# Table of calculated distance to the site's neighbours and change in volume per atom: tin-doped crystals that contain tellurium

Using VASP with PBEsol, we calculated the distance to the site's neighbours and change in volume per atom of 9 tin-doped crystals that contain tellurium. The table summarizes the values.

```
crystal      crystal structure                      defect  mean distance to neighbours (Å)  change in volume (%)
Li2GaPTe                P4/mmm  Sn-doped, cell of 25 atoms                             2.70                  5.34
NaLiGeTeO6                  R3  Sn-doped, cell of 40 atoms                             2.07                  2.15
NbSbTe4                   P2/m  Sn-doped, cell of 24 atoms                             2.97                  1.72
LiGaTe2                    R3m  Sn-doped, cell of 28 atoms                             2.94                  2.14
Sb2Te3                    C2/m  Sn-doped, cell of 30 atoms                             3.11                  0.02
HgTe               zinc blende  Sn-doped, cell of 32 atoms                             2.70                 -0.45
Sc2Sb2Te5Se                 Cm  Sn-doped, cell of 30 atoms                             3.29                  3.66
MnTl2GeTe4               I-42m  Sn-doped, cell of 32 atoms                             2.79                  0.92
GaIn2Te3                 P-3m1  Sn-doped, cell of 24 atoms                             3.07                  2.15
```

Knowing the change in volume per atom of a crystal in this table says little about its distance to the site's neighbours.